This table holds shear modulus, band gap and Debye temperature for 10 crystals that contain selenium, all calculated in VASP 6.6.1 at the r2SCAN level.

| crystal | structure | shear modulus (GPa) | band gap (eV) | elastic Debye temperature (K) |
|---|---|---|---|---|
| SnSe | P4_2/mmc | 7.0 | 0.0 | 123 |
| Hg4TeSe2S | P3m1 | 13.2 | 0.0 | 141 |
| Cd2TeSe | R3m | 14.7 | 0.6 | 171 |
| Cd5HgSe6 | P31m | 14.5 | 0.8 | 172 |
| GaAgHg2Se2S2 | Fmm2 | 15.6 | 0.3 | 176 |
| Mg2CdTe2Se | P3m1 | 14.9 | 1.7 | 196 |
| Sn4TeSe3 | Cmmm | 30.6 | 0.0 | 242 |
| Ga2CuAgSe4 | I-4 | 23.9 | 0.6 | 242 |
| GaInCu2Se4 | I-4 | 27.0 | 0.3 | 256 |
| Ca3MgSe4 | Pm-3m | 37.2 | 1.8 | 351 |

The highest Debye temperature in the table belongs to Ca3MgSe4 (351 K), the lowest to SnSe (123 K). In most pairs of crystals, the one with the higher shear modulus also has the higher Debye temperature. The tendency does not hold for Cd2TeSe and Cd5HgSe6. Despite a higher shear modulus (14.7 GPa against 14.5 GPa), Cd2TeSe has a lower Debye temperature, 171 K against 172 K. For the 3 crystals that contain mercury, the mean Debye temperature comes to 163 K. The other crystals give 226 K.